# Calculated volume per atom, Young's modulus and formation energy for crystals of space group Pmm2

The volume per atom, Young's modulus and formation energy shown here were obtained from PET-MAD-S 1.6 calculations in UPET 0.3.1 for 15 crystals of space group Pmm2.

```
crystal	volume per atom (Å³)	Young's modulus (GPa)	formation energy (eV/atom)
TiTaNbN3	10.5	531.7	-1.538
NbMo3C2N2	10.5	416.8	-0.539
VPtIrRe	14.1	341.4	-0.408
ZrHf2TiN4	11.3	334.9	-1.933
YSc2InN4	12.5	302.5	-1.565
TaNb3As2P2	16.7	241.0	-0.903
TiTaVMoSi8	13.8	186.5	-0.327
Ga4As3P	22.1	104.5	-0.458
Al3GaSb2As2	26.0	83.9	-0.379
AlCuSeS	19.9	83.3	-0.859
Ga2InSbAsP	25.5	82.6	-0.322
AlGaBiSb	30.7	65.1	-0.122
GaIn2AuP4	23.1	61.0	-0.175
Mg3CdSeS3	24.1	52.1	-1.426
Mg3Zn5Te8	30.4	47.7	-0.766
```

Crystals with a larger volume per atom tended to have a lower Young's modulus. Al3GaSb2As2 and GaIn2AuP4 went against this. With 26.0 Å³, Al3GaSb2As2 had a larger volume per atom than GaIn2AuP4, which had 23.1 Å³. Even so, the Young's modulus of Al3GaSb2As2, 83.9 GPa, was higher than that of GaIn2AuP4, 61.0 GPa.

Another exception was VPtIrRe compared with YSc2InN4. With 14.1 Å³, VPtIrRe had the larger volume per atom (against 12.5 Å³ for YSc2InN4), yet we obtained a higher Young's modulus for VPtIrRe, 341.4 GPa against 302.5 GPa. The mean Young's modulus was 396.5 GPa for the 4 crystals that contain nitrogen and 122.6 GPa for the remaining ones. At the top end, the Young's modulus of TiTaNbN3 was 531.7 GPa. At the bottom end was Mg3Zn5Te8, with a Young's modulus of 47.7 GPa.